# The calculated ionisation energy, electron affinity and minimum direct gap of a set of sheets that contain selenium

The table brings together 9 sheets that contain selenium and their ionisation energy, electron affinity and minimum direct gap, every figure the result of a calculation with rev-vdW-DF2, run in CP2K 2026.2. Each structure had first been relaxed with PBE+D3(BJ), a separate method from that used for the calculations themselves.

| crystal | form | ionisation energy (eV) | electron affinity (eV) | minimum direct gap (eV) |
|---|---|---|---|---|
| SrSbSe3 | single layer | 6.1 | 4.77 | 1.58 |
| GaSe | single layer | 6.0 | 4.07 | 2.05 |
| ZrHf2Se4S2 | 2 layers | 5.8 | 5.37 | 0.59 |
| InSe | 2 layers | 5.8 | 4.78 | 1.08 |
| Hf3Se5S | 2 layers | 5.8 | 5.16 | 0.79 |
| Pt2SnSe6 | single layer | 5.5 | 4.51 | 1.35 |
| As2Se3 | 3 layers | 5.2 | 4.56 | 0.75 |
| Bi5SbTe8Se | single layer | 5.2 | 4.39 | 1.18 |
| WSe2 | single layer | 5.2 | 3.57 | 1.68 |

The minimum direct gap spans the range from 0.59 eV for ZrHf2Se4S2 to 2.05 eV for GaSe. The electron affinity and the minimum direct gap pull in opposite directions for most of these crystals, a larger electron affinity generally coming with a smaller minimum direct gap. One pair that breaks the pattern is SrSbSe3 and Bi5SbTe8Se. Although SrSbSe3 has a larger electron affinity (4.77 eV, compared with 4.39 eV for Bi5SbTe8Se), its minimum direct gap is larger (1.58 eV, compared with 1.18 eV). The electron affinity of Pt2SnSe6 (4.51 eV) is close to that of As2Se3 (4.56 eV), but the minimum direct gap is not: 1.35 eV for Pt2SnSe6, 0.75 eV for As2Se3.